Calculated effective hole mass, minimum direct gap and mean nearest-neighbour distance for crystals of space group R-3

Below are calculated effective hole mass, minimum direct gap and mean nearest-neighbour distance for 7 crystals of space group R-3. Method: r2SCAN+D3(BJ), program: VASP.

```
crystal    hole mass (mₑ)  minimum direct gap (eV)  mean nearest-neighbour distance (Å)
Si2H2O3             5.691                      7.0                                1.526
Ge2H2O3             2.458                      5.2                                1.611
AgBiP2Se6           1.390                      1.7                                2.323
ScCl3               1.497                      4.3                                2.489
AsI3                1.334                      2.4                                2.669
SbI3                2.178                      2.3                                3.002
BiI3                1.277                      2.8                                3.084
```

Mean nearest-neighbour distance and effective hole mass tend to move in opposite directions here. The crystals with a larger mean nearest-neighbour distance mostly show a smaller effective hole mass. SbI3 and AgBiP2Se6 go against this. SbI3 has the larger mean nearest-neighbour distance of the two (3.002 Å against 2.323 Å), yet its effective hole mass is larger: 2.178 mₑ against 1.390 mₑ. Down one group: AsI3 2.669 Å, SbI3 3.002 Å, BiI3 3.084 Å. The mean nearest-neighbour distance increases at each step.